**Results for films that contain gallium: mean nearest-neighbour distance and surface energy**

Listed here are mean nearest-neighbour distance and surface energy for 13 films that contain gallium. The values were obtained from calculations with SevenNet-l3i5 in SevenNet 0.13.0.

```
crystal,crystal structure,film,mean nearest-neighbour distance (Å),surface energy (J/m²)
GaRu3(0001),P6_3/mmc,6.5 Å,2.6588,2.0
GaAlN2(11-20),P3m1,9.4 Å,1.8776,1.9
Ti2GaC(10-10),P6_3/mmc,5.3 Å,2.1913,1.9
GaFe3(0001),P6_3/mmc,4.1 Å,2.4905,1.5
AlGaO3(001),C2/m,22.2 Å,1.8117,1.1
GaP(110),zinc blende,7.7 Å,2.3421,0.7
Al2GaAs2P(11-20),P3m1,4.0 Å,2.3767,0.6
Ga2InAs3(010),Imm2,12.5 Å,2.4992,0.5
GaAlSb2(010),Pmc2_1,15.0 Å,2.6586,0.5
AlGaSbP(11-20),R3m,4.1 Å,2.4003,0.4
GaSb(11-20),wurtzite,4.3 Å,2.6276,0.4
GaCuSe2(110),I-42d,8.0 Å,2.3904,0.4
V4GaS8(001),F-43m,14.4 Å,2.2978,0.3
```

Across the table, the mean nearest-neighbour distance shows no clear dependence on the surface energy. The 3 crystals that contain antimony have a mean surface energy of 0.4 J/m², against 1.1 J/m² for the remaining crystals. The surface energy ranges from 0.3 J/m² for V4GaS8(001) to 2.0 J/m² for GaRu3(0001).